# A look at substitution energy, maximum gap near the Fermi level and maximum atomic spin moment in aluminium-doped crystals

Here are 16 aluminium-doped crystals with their substitution energy, maximum gap near the Fermi level and maximum atomic spin moment. Every value comes from a PBEsol calculation run in Quantum ESPRESSO.

```
crystal    crystal structure                             defect  substitution energy (eV)  max. gap near the Fermi level (eV)  max. spin moment of an atom (μB)
TiGeO3                     –  Al-doped, sheet, cell of 30 atoms                    -2.087                                 1.8                              0.10
SiCO4                   P2_1         Al-doped, cell of 24 atoms                    -4.136                                 5.9                              0.12
Li4GeO4                 Cmcm         Al-doped, cell of 36 atoms                    -0.216                                 4.1                              0.19
ZrHfGe2O8              I-4m2         Al-doped, cell of 36 atoms                    -0.699                                 4.0                              0.13
GeC3O8                    C2         Al-doped, cell of 24 atoms                    -4.576                                 4.2                              0.20
GeO2                P4_12_12         Al-doped, cell of 24 atoms                    -0.789                                 3.4                              0.16
ZnCdSiO4          I2_12_12_1         Al-doped, cell of 28 atoms                     2.623                                 2.0                              0.14
Hf3N4                  Fd-3m         Al-doped, cell of 28 atoms                     3.200                                 1.0                              0.07
Mg2TiGeO6                 R3         Al-doped, cell of 40 atoms                     2.971                                 3.4                              0.10
Li2SiO3               Cmc2_1         Al-doped, cell of 36 atoms                     2.837                                 5.0                              0.23
SnSiO4                C222_1         Al-doped, cell of 24 atoms                    -2.012                                 3.1                              0.12
SiGe5N8                  I-4         Al-doped, cell of 28 atoms                    -1.251                                 2.2                              0.07
Y2Si2O7                 C2/m         Al-doped, cell of 33 atoms                     2.798                                 4.7                              0.29
Ge2SiN4                I-42d         Al-doped, cell of 28 atoms                    -1.231                                 2.6                              0.06
HfGeO4                I4_1/a         Al-doped, cell of 24 atoms                    -1.107                                 4.3                              0.10
Ge3N4                  I-43d         Al-doped, cell of 28 atoms                    -1.260                                 1.9                              0.06
```

Split the table in two. The 12 crystals that contain oxygen average 0.16 μB in maximum atomic spin moment, the others 0.07 μB. The maximum gap near the Fermi level generally follows the maximum atomic spin moment. Crystals with a larger maximum atomic spin moment mostly show a larger maximum gap near the Fermi level, even if not all of them do. The trend does not hold for Al-doped ZnCdSiO4 and Al-doped HfGeO4. With 0.14 μB against 0.10 μB, Al-doped ZnCdSiO4 is the one whose maximum atomic spin moment is larger, but its maximum gap near the Fermi level is smaller (2.0 eV against 4.3 eV). Likewise, Al-doped Li4GeO4 has a larger maximum atomic spin moment than Al-doped SiCO4 (0.19 μB and 0.12 μB respectively), yet its maximum gap near the Fermi level is smaller: 4.1 eV, compared with 5.9 eV for Al-doped SiCO4.

The defects here are neutral, and their energies refer to atoms exchanged with the pure elements.